The table lists the maximum atomic spin moment and density of states near the Fermi level of 11 point defects in crystals that contain titanium, calculated with PBE in VASP 6.6.1. The geometries were taken from an earlier relaxation with PBEsol.

| crystal | crystal structure | defect | max. spin moment of an atom (μB) | DOS within 0.4 eV of the Fermi level (states/eV per atom) |
|---|---|---|---|---|
| Sr3ZrTiRuO9 | P3m1 | 16.7% La | 1.12 | 0.2 |
| Ti2CrN3 | Immm | 10% Bi | 2.24 | 0.4 |
| TiFe2Sn | Heusler | 12.5% Co | 0.73 | 0.4 |
| Ti5VO10 | Amm2 | 10% N | 1.93 | 0.4 |
| TiMo3N4 | P-6m2 | Mn-doped, cell of 32 atoms | 2.39 | 0.4 |
| TiWN | P3m1 | Mn-doped, cell of 27 atoms | 1.97 | 0.5 |
| TiVO4 | Cmmm | O vacancy (next to 2 Ti and 1 V), cell of 23 atoms | 1.40 | 0.5 |
| Ti3Al8W | Amm2 | Mn-doped, cell of 36 atoms | 2.70 | 0.5 |
| TiAu4 | I4/m | 25% V | 2.05 | 0.6 |
| Ti2VPt | Heusler | Zn-doped, cell of 32 atoms | 1.30 | 1.0 |
| TiTaCo8Cu2 | R3m | 12.5% Au | 1.12 | 1.1 |

The calculations placed Mn-doped Ti3Al8W at the top of the range in maximum atomic spin moment, with 2.70 μB, and TiFe2Sn with 12.5% Co at the bottom, with 0.73 μB. Within this set of crystals, the maximum atomic spin moment showed no clear dependence on the density of states near the Fermi level. The mean maximum atomic spin moment was 2.20 μB among the 3 crystals that contain nitrogen and 1.54 μB among the others.